## Calculated values of surface energy, mean nearest-neighbour distance, minimum direct gap and electron affinity for films with (11-20) faces

Listed below are the surface energy, mean nearest-neighbour distance, minimum direct gap and electron affinity of 9 films with (11-20) faces, as calculated with r2SCAN in VASP 6.6.1.

```
crystal         crystal structure    film  surface energy (J/m²)  mean nearest-neighbour distance (Å)  minimum direct gap (eV)  electron affinity (eV)
MgTe(11-20)              wurtzite   6.8 Å                  0.377                                 2.74                     3.33                   2.766
GaAlAs2(11-20)                R3m  10.0 Å                  0.794                                 2.44                     1.57                   4.295
BaAgAs(11-20)            P6_3/mmc  11.4 Å                  0.803                                 2.83                     0.33                   3.219
CdHgTeS(11-20)               P3m1   4.4 Å                  0.139                                 2.54                     2.14                   3.677
PdTeSe(11-20)                P3m1   3.9 Å                  0.389                                 2.51                     1.01                   4.104
Na2PdC2(11-20)              P-3m1   6.7 Å                  0.509                                 1.90                     0.70                   3.272
MgCdSe2(11-20)               R-3m   7.9 Å                  0.620                                 2.60                     1.00                   4.306
MgHgTe2(11-20)                R3m   9.2 Å                  0.258                                 2.76                     1.64                   3.971
ZnS(11-20)                    R3m   3.8 Å                  0.428                                 2.24                     3.49                   2.910
```

The minimum direct gap is largest for ZnS(11-20) (3.49 eV) and smallest for BaAgAs(11-20) (0.33 eV). An inverse relation between surface energy and minimum direct gap is seen: the crystals with a higher surface energy mostly show a smaller minimum direct gap. An exception to this tendency is provided by ZnS(11-20) and MgHgTe2(11-20): ZnS(11-20) has the higher surface energy of the two (0.428 J/m² against 0.258 J/m²), yet its minimum direct gap (3.49 eV) is larger than that of MgHgTe2(11-20) (1.64 eV).